The values in the following table, the volume per atom and density of 12 crystals of space group P3m1 that contain phosphorus, were obtained from GFN1-xTB calculations in tblite. The mean atomic mass needs no calculation of the crystal, since it follows from the formula alone.

| crystal | volume per atom (Å³) | mean atomic mass (u) | density (g/cm³) |
|---|---|---|---|
| AlB5P2N4 | 10.660 | 17 | 2.58 |
| AlB3AsP3 | 14.477 | 28 | 3.26 |
| B6As3P2N | 11.589 | 30 | 4.37 |
| B2AsP | 12.527 | 32 | 4.23 |
| Al3InP4 | 22.734 | 40 | 2.92 |
| Al2InAsP4 | 22.371 | 46 | 3.41 |
| Al6As5P | 21.588 | 47 | 3.64 |
| Al4In2As3P3 | 22.907 | 55 | 3.96 |
| Al2InAs2P | 23.019 | 58 | 4.20 |
| Ga6As5P | 23.747 | 69 | 4.80 |
| Al4In2BiAs4P | 24.839 | 73 | 4.89 |
| In6As5P | 27.811 | 91 | 5.45 |

At 27.811 Å³, the volume per atom of In6As5P is the largest in the table. At the other end stands AlB5P2N4, whose volume per atom of 10.660 Å³ is the smallest. Crystals with a higher mean atomic mass tend to have a larger volume per atom as well.

Al6As5P and Al3InP4 provide a counterexample. The mean atomic mass of Al6As5P is higher (47 u against 40 u), but the volume per atom of Al6As5P is smaller (21.588 Å³ against 22.734 Å³). The 4 crystals that contain boron have a mean volume per atom of 12.313 Å³, against 23.627 Å³ for the others.